The table lists Poisson's ratio, shear modulus and longitudinal speed of sound for 8 crystals that contain palladium. All values were calculated at the PET-OMat-S level with UPET.

```
crystal       structure  Poisson's ratio  shear modulus (GPa)  longitudinal speed of sound (km/s)
Co2NiPd            Pmm2             0.31                 75.8                                5.33
Ni5Pd3Si2Ge6         Pm             0.34                 46.4                                4.94
Fe3CoPd3             Cm             0.35                 46.0                                4.57
CoPdSn2           P-3m1             0.33                 42.2                                4.32
Cu2PdSn          Pmn2_1             0.36                 37.7                                4.23
Li2AlPd           F-43m             0.31                 28.9                                4.93
InAu2Pd          P4/mmm             0.40                 25.9                                3.33
In4CuPd          P4/mmm             0.35                 21.5                                3.40
```

In most cases, the higher the Poisson's ratio, the lower the longitudinal speed of sound. Ni5Pd3Si2Ge6 and CoPdSn2 do not follow this tendency. The Poisson's ratio of Ni5Pd3Si2Ge6 is higher (0.34 vs. 0.33), yet its longitudinal speed of sound is higher than that of CoPdSn2 (4.94 km/s vs. 4.32 km/s).